Computed band gaps for a set of crystals that contain gallium

Listed in the table are the band gaps of 13 crystals that contain gallium, computed with PBE+D3(BJ) using the Quantum ESPRESSO code. Unlike the other columns, the mean atomic mass needs no calculation of this kind, since it is fixed by the formula.

| crystal | structure | mean atomic mass (u) | band gap (eV) |
|---|---|---|---|
| AlGaB2N4 | P-6m2 | 21.8 | 2.03 |
| Ga2B4P3N3 | Amm2 | 26.5 | 0.68 |
| GaB3AsN3 | Cm | 27.4 | 0.31 |
| AlGa3B4P4N4 | P-6m2 | 28.7 | 0.25 |
| MgAlGaS4 | R3m | 35.6 | 0.41 |
| Ga3AlN4 | P-6m2 | 36.5 | 1.52 |
| AlGa3B4As4N4 | P-6m2 | 39.7 | 0.00 |
| Ga2PN | P-6m2 | 46.1 | 0.00 |
| AlGa3B4Sb4N4 | P-6m2 | 51.4 | 0.00 |
| AlGaSbN | R3m | 58.1 | 0.00 |
| GaSbAsN | R3m | 70.1 | 0.00 |
| GaAgSeS | P-6m2 | 72.2 | 0.00 |
| Ga3InTe2Se2 | P3m1 | 92.1 | 0.29 |

A larger band gap and a lower mean atomic mass tend to go together in these crystals, even if not every crystal fits the pattern. One exception is worth pointing out: Ga3InTe2Se2 has a larger band gap than AlGa3B4As4N4 (0.29 eV against 0.00 eV), but its mean atomic mass is higher, 92.1 u compared with 39.7 u.

The band gaps here come from PBE+D3(BJ), which usually gives values smaller than measured ones.